## Summary of change in volume per atom, distance to the site's neighbours and maximum gap near the Fermi level for point defects in crystals that contain sulfur

The following table gives the change in volume per atom, distance to the site's neighbours and maximum gap near the Fermi level of 9 point defects in crystals that contain sulfur, as calculated in VASP 6.6.1 with PBE.

\begin{tabular}{lrrrrr}
\hline
crystal & crystal structure & defect & change in volume (\%) & mean distance to neighbours (Å) & max. gap near the Fermi level (eV) \\
\hline
LaGdSO2 & P3m1 & 16.7\% F & 1.4 & 2.51 & 2.748 \\
MgZn4Se4S & R3m & I-doped, cell of 30 atoms & 3.6 & 2.91 & 1.167 \\
NaS & P-62m & 5.56\% Br & 2.0 & 2.92 & 1.075 \\
ZnCdSeS & Pmm2 & 25\% Al, +2\% biaxial strain in the (010) plane & 1.0 & 2.41 & 0.837 \\
Hf2SN2 & P-3m1 & 16.7\% C & 1.2 & 2.18 & 0.666 \\
MgCd2Te2S & Imm2 & 10\% Al, +2\% biaxial strain in the (100) plane & -0.7 & 2.52 & 0.588 \\
MgCdTeS & P3m1 & Cu-doped, +1\% biaxial strain in the (0001) plane, cell of 36 atoms & -0.4 & 2.54 & 0.336 \\
Rh2S3 & R-3c & Mn-doped, cell of 30 atoms & -0.4 & 2.33 & 0.255 \\
PbS & rock salt & 25\% Au & -0.4 & 2.95 & 0.202 \\
\hline
\end{tabular}

The largest maximum gap near the Fermi level in the table belongs to LaGdSO2 with 16.7% F (2.748 eV), and the smallest belongs to PbS with 25% Au (0.202 eV). In most cases, a larger change in volume per atom goes together with a larger maximum gap near the Fermi level. Comparing Mn-doped Rh2S3 with MgCd2Te2S with 10% Al shows an exception. The change in volume per atom of Mn-doped Rh2S3 is larger (-0.4 % against -0.7 %), while its maximum gap near the Fermi level is smaller (0.255 eV against 0.588 eV).